### Summary of mean nearest-neighbour distance and density for crystals that contain sulfur

Below are the mean nearest-neighbour distance and density of 10 crystals that contain sulfur, as calculated using PET-OMAD-S in UPET 0.3.1. Mean atomic masses are taken from the formulae rather than from the calculations.

```
crystal    structure  mean nearest-neighbour distance (Å)  mean atomic mass (u)  density (g/cm³)
La2SO6          C2/c                                 1.88                    45            5.193
CaCrS4      I4_1/amd                                 2.19                    37            2.587
WMoS6           Cmmm                                 2.32                    59            3.633
Zn4Te2SeS      P-42m                                 2.44                    78            5.375
Mg2ZnCdS4       P4mm                                 2.56                    44            4.161
Sn4TeSeS2       Pmmm                                 2.94                    93            5.881
Pb3SeS2         Immm                                 2.95                   127            7.949
Ba2SO         P4/mmm                                 3.00                    81            4.928
Sn8Te7S         Pmmm                                 3.06                   117            6.473
BaS        CsCl type                                 3.28                    85            5.190
```

Of the crystals listed, BaS has the largest mean nearest-neighbour distance (3.28 Å) and La2SO6 the smallest (1.88 Å). A larger mean nearest-neighbour distance tends to go with a higher mean atomic mass, although not in every case. Compare BaS with Pb3SeS2: mean nearest-neighbour distance 3.28 Å against 2.95 Å, mean atomic mass 85 u against 127 u. Here the larger mean nearest-neighbour distance comes with a lower mean atomic mass, contrary to the tendency. Mg2ZnCdS4 and WMoS6 should be flagged as well. In spite of the larger mean nearest-neighbour distance of Mg2ZnCdS4 (2.56 Å, compared with 2.32 Å for WMoS6), the mean atomic mass of Mg2ZnCdS4 is lower, at 44 u against 59 u. Although the mean nearest-neighbour distance of Pb3SeS2 (2.95 Å) is close to that of Ba2SO (3.00 Å), their mean atomic masses differ markedly: 127 u against 81 u.